Values of formation energy, volume per atom and density in crystals of space group P2/m

The table below lists the formation energy, volume per atom and density of 7 crystals of space group P2/m, all calculated with PBEsol in VASP.

```
crystal     formation energy (eV/atom)  volume per atom (Å³)  density (g/cm³)
MgBe5B4O12                     -2.4474                 7.319              3.1
Co2NiPbO4                      -0.9017                10.803              8.6
Ti3VAl6Ni2                     -0.4349                14.149              4.6
GaAgHg2O4                      -0.7173                14.242              9.4
In2Ag9Sn                       -0.0475                17.868             10.2
MnPdTe2Se2                     -0.3085                21.834              7.3
NaLaCd4P4                      -0.4863                22.261              5.5
```

- NaLaCd4P4 has the largest volume per atom in the table, at 22.261 Å³, and MgBe5B4O12 has the smallest volume per atom, at 7.319 Å³.
- Crystals with a higher formation energy mostly show a larger volume per atom too, although not every pair need follow this.
- In2Ag9Sn and NaLaCd4P4 run against this pattern. In2Ag9Sn has the higher formation energy (-0.0475 eV/atom vs. -0.4863 eV/atom), and still its volume per atom, 17.868 Å³, is smaller than the 22.261 Å³ found for NaLaCd4P4.
- The mean volume per atom is 10.788 Å³ among the 3 entries that contain oxygen and 19.028 Å³ among those that do not.